# Formation energy and volume per atom for a set of crystals that contain platinum

This table gives the formation energy and volume per atom of 14 crystals that contain platinum. The figures were calculated, using PET-OMAD-S within UPET.

<table>
<tr><th>crystal</th><th>structure</th><th>formation energy (eV/atom)</th><th>volume per atom (Å³)</th></tr>
<tr><td>Zn3Pt3Sn2</td><td>Pmm2</td><td>-0.29</td><td>16.7</td></tr>
<tr><td>MgGa3Pt</td><td>I4mm</td><td>-0.44</td><td>17.5</td></tr>
<tr><td>Pt5Se4</td><td>P2_1/c</td><td>-0.32</td><td>18.3</td></tr>
<tr><td>InPt2P</td><td>Pmn2_1</td><td>-0.47</td><td>16.8</td></tr>
<tr><td>PtIr3</td><td>Pmmn</td><td>0.04</td><td>14.3</td></tr>
<tr><td>Al4CuPt</td><td>I422</td><td>-0.45</td><td>15.2</td></tr>
<tr><td>Pt4Si3Ge</td><td>Cmc2_1</td><td>-0.68</td><td>15.2</td></tr>
<tr><td>Pt2Mo</td><td>Immm</td><td>-0.40</td><td>14.9</td></tr>
<tr><td>HfPtSi2</td><td>Pmn2_1</td><td>-0.71</td><td>15.2</td></tr>
<tr><td>Pd2Pt4Ge3</td><td>Amm2</td><td>-0.44</td><td>14.9</td></tr>
<tr><td>Li2CdPt</td><td>F-43m</td><td>-0.42</td><td>15.6</td></tr>
<tr><td>BaPtSi3</td><td>I4mm</td><td>-0.69</td><td>19.2</td></tr>
<tr><td>AuPt3</td><td>Cmmm</td><td>0.04</td><td>15.4</td></tr>
<tr><td>Ga2Cd3Pt3</td><td>Pmm2</td><td>-0.20</td><td>16.7</td></tr>
</table>

Of the crystals listed, BaPtSi3 has the largest volume per atom (19.2 Å³) and PtIr3 the smallest (14.3 Å³). The formation energy and the volume per atom show no obvious connection across these crystals. With formation energies of -0.68 eV/atom and -0.69 eV/atom, Pt4Si3Ge and BaPtSi3 are close in this respect, yet the volume per atom is 15.2 Å³ for the one and 19.2 Å³ for the other.